Calculated maximum shift of a host atom and maximum gap near the Fermi level of oxygen interstitials

The table lists the maximum shift of a host atom and maximum gap near the Fermi level of 10 oxygen interstitials. All values were calculated with PBE in VASP.

```
crystal      crystal structure                            defect  max. shift of a host atom (Å)  max. gap near the Fermi level (eV)
ZrHfO4                      Pc  O interstitial, cell of 25 atoms                            0.8                                3.49
Al3InN4                  P-43m  O interstitial, cell of 33 atoms                            0.7                                1.82
MgCdS2                    R-3m  O interstitial, cell of 29 atoms                            0.7                                1.55
HfO2                    P2_1/c  O interstitial, cell of 25 atoms                            0.7                                3.51
AlF3                 ReO3 type  O interstitial, cell of 33 atoms                            1.8                                3.62
ZnCdTe2                   P3m1  O interstitial, cell of 37 atoms                            0.5                                0.68
Al2In3As2P3                R3m  O interstitial, cell of 31 atoms                            0.5                                0.57
AgCl                 rock salt  O interstitial, cell of 33 atoms                            0.7                                0.89
Al2O3                     R-3c  O interstitial, cell of 41 atoms                            0.7                                4.67
Si                    P6_3/mmc  O interstitial, cell of 37 atoms                            0.4                                0.42
```

- In most cases, a larger maximum gap near the Fermi level goes with a larger maximum shift of a host atom.
- A counterexample is found in the O interstitial in Al2O3 and the O interstitial in ZrHfO4. With 4.67 eV against 3.49 eV, the O interstitial in Al2O3 has the larger maximum gap near the Fermi level. With 0.7 Å against 0.8 Å, its maximum shift of a host atom is still smaller than that of the O interstitial in ZrHfO4.
- The 3 crystals that contain oxygen have a mean maximum gap near the Fermi level of 3.89 eV. The remaining crystals average 1.36 eV.